Calculated work function, surface energy and mean nearest-neighbour distance for films that contain yttrium

The work function, surface energy and mean nearest-neighbour distance of 14 films that contain yttrium were computed at the PBEsol level with the unnamed code. The table below collects the results.

| crystal | crystal structure | film | work function (eV) | surface energy (J/m²) | mean nearest-neighbour distance (Å) |
|---|---|---|---|---|---|
| Th3Y(111) | Cu3Au type | 5.7 Å | 3.599 | 1.10 | 3.347 |
| YNiBi(110) | half-Heusler | 9.0 Å | 3.556 | 1.28 | 2.650 |
| YSn3(111) | Cu3Au type | 10.7 Å | 3.915 | 0.51 | 3.143 |
| YSe(001) | rock salt | 14.2 Å | 2.806 | 0.50 | 2.799 |
| YMnSi(100) | P4/nmm | 5.8 Å | 3.360 | 1.82 | 2.520 |
| YAl2N3(100) | P2_1/m | 16.7 Å | 2.973 | 3.05 | 2.002 |
| YSc2N3(001) | Immm | 14.7 Å | 3.587 | 3.06 | 2.196 |
| YCu2Si2(100) | I4/mmm | 5.9 Å | 4.278 | 1.86 | 2.450 |
| YGe3(001) | Cmcm | 9.7 Å | 4.041 | 1.14 | 2.600 |
| YNi2B2C(100) | I4/mmm | 7.0 Å | 4.181 | 2.46 | 1.822 |
| Y5AuTe4(001) | I4/m | 6.1 Å | 3.397 | 0.54 | 2.953 |
| YMgAg(10-10) | P-62m | 13.1 Å | 3.275 | 1.26 | 2.875 |
| Y4ScAs5(001) | I4/m | 8.5 Å | 3.890 | 0.76 | 2.777 |
| LaYAl6(11-20) | P-6m2 | 6.4 Å | 3.609 | 1.34 | 2.808 |

As a tendency, the surface energy was lower for crystals with a larger mean nearest-neighbour distance. One exception was Th3Y(111): its mean nearest-neighbour distance was larger than that of YSe(001) (3.347 Å against 2.799 Å), yet its surface energy was higher (1.10 J/m² against 0.50 J/m²). The largest mean nearest-neighbour distance was found for Th3Y(111), at 3.347 Å. The smallest mean nearest-neighbour distance belonged to YNi2B2C(100), at 1.822 Å.